### Minimum direct gap and effective electron mass for a set of crystals that contain beryllium

For 6 crystals that contain beryllium, the minimum direct gap and effective electron mass were calculated with SCAN using VASP 6.6.1. The results are given below. The crystal structures had been relaxed beforehand with r2SCAN. No calculation is involved in the mean atomic mass, which is determined by the formula.

```json
[
  {"crystal": "Be5HgTe6", "structure": "Cm", "minimum direct gap (eV)": 2.0, "electron mass (mₑ)": 0.3, "mean atomic mass (u)": 84.27},
  {"crystal": "KBe2BBr2O3", "structure": "R32", "minimum direct gap (eV)": 5.4, "electron mass (mₑ)": 0.4, "mean atomic mass (u)": 30.64},
  {"crystal": "KBe2BCl2O3", "structure": "R32", "minimum direct gap (eV)": 6.3, "electron mass (mₑ)": 0.5, "mean atomic mass (u)": 20.76},
  {"crystal": "K4BeAsP", "structure": "R3m", "minimum direct gap (eV)": 1.4, "electron mass (mₑ)": 0.3, "mean atomic mass (u)": 38.76},
  {"crystal": "KBe2BH2O3", "structure": "R32", "minimum direct gap (eV)": 5.6, "electron mass (mₑ)": 0.7, "mean atomic mass (u)": 13.11},
  {"crystal": "KBe2BO3F2", "structure": "R32", "minimum direct gap (eV)": 6.9, "electron mass (mₑ)": 0.6, "mean atomic mass (u)": 17.10}
]
```

Crystals with a larger effective electron mass tend to have a larger minimum direct gap. The tendency does not hold for KBe2BH2O3 and KBe2BCl2O3. The effective electron mass of KBe2BH2O3 is larger, 0.7 mₑ against 0.5 mₑ, but its minimum direct gap, 5.6 eV, is smaller than that of KBe2BCl2O3, 6.3 eV.